Calculated minimum direct gap and lattice parameter a for crystals of space group P6_3/mmc

The table holds calculated minimum direct gap and lattice parameter a for 10 crystals of space group P6_3/mmc. All runs used rVV10 in VASP.

| crystal | minimum direct gap (eV) | a (Å) |
|---|---|---|
| C | 5.041 | 2.4710 |
| BN | 3.591 | 2.5157 |
| AlS | 2.411 | 3.6101 |
| WS2 | 1.694 | 3.2170 |
| MoS2 | 1.554 | 3.2157 |
| WO2 | 1.445 | 2.8687 |
| WSe2 | 1.397 | 3.3596 |
| MoSe2 | 1.299 | 3.3618 |
| Si | 1.020 | 3.8607 |
| InS | 0.297 | 3.9484 |

Where the minimum direct gap is larger, the lattice parameter a is usually smaller. I note an exception in AlS and WO2. The minimum direct gap is 2.411 eV for AlS and 1.445 eV for WO2, and the lattice parameter a is 3.6101 Å and 2.8687 Å, so the lattice parameter a of AlS is larger. Down the group, the minimum direct gap goes up and down rather than steadily: WO2 1.445 eV, WS2 1.694 eV, WSe2 1.397 eV.